Computed density and lattice parameter a for crystals of the Cu3Au type that contain aluminium

I computed the density and lattice parameter a for 7 crystals of the Cu3Au type that contain aluminium with LAK, using VASP 6.6.1, and collect the results in the following table. Unlike the other columns, the mean atomic mass comes from the formula and not from any calculation.

```
crystal  mean atomic mass (u)  density (g/cm³)   a (Å)
Al3Pb                    72.0              5.6  4.4031
ScAl3                    31.5              3.0  4.0987
HfAl3                    64.9              6.3  4.0825
ZnAl3                    36.6              3.8  3.9877
TiAl3                    32.2              3.4  3.9681
AlPt3                   153.1             16.8  3.9272
AlNi3                    50.8              7.4  3.5785
```

In this table AlPt3 has the highest density, 16.8 g/cm³, and ScAl3 the lowest, 3.0 g/cm³. Crystals with a higher density mostly have a higher mean atomic mass as well. I note an exception in AlNi3 and Al3Pb: AlNi3 has the higher density (7.4 g/cm³, against 5.6 g/cm³ for Al3Pb), while its mean atomic mass of 50.8 u is lower than the 72.0 u of Al3Pb. Al3Pb is less dense than AlNi3 although its atoms are heavier, because they take up more room: 21.341 Å³ per atom against 11.456 Å³.